### Volume per atom, formation energy and density of crystals that contain hafnium

The volume per atom, formation energy and density given below were computed for 11 crystals that contain hafnium at the MACE-MPA-0 level, with MACE used for all runs.

```
crystal            volume per atom (Å³)  formation energy (eV/atom)  density (g/cm³)
HfMoP (P-62m)                    15.561                     −0.9818             10.9
ZrHf2TiO2 (C2/m)                 14.919                     −1.7697              9.8
Hf2Ti2VN5 (Imm2)                 10.396                     −1.6342              9.2
SrZrHfPbO6 (I-4)                 14.307                     −3.0655              7.7
Zr2HfMoC2N2 (Pm)                 12.334                     −0.7161              8.6
NaHf2SbO6 (I-42m)                13.284                     −2.7202              7.5
HfTiS4 (P2_1/m)                  19.112                     −1.3118              5.1
HfSi5N8 (Pm)                     11.513                     −1.1238              4.4
ZrHfTiO6 (P3m1)                  10.582                     −3.3377              7.2
Zr3HfO8 (I-42m)                  11.656                     −3.5369              6.9
HfSn3Se2S6 (Cm)                  24.961                     −0.6462              4.9
```

The highest density in the table is found for HfMoP (10.9 g/cm³), and the lowest density for HfSi5N8 (4.4 g/cm³). Within this table, density cannot be predicted from formation energy in any evident way.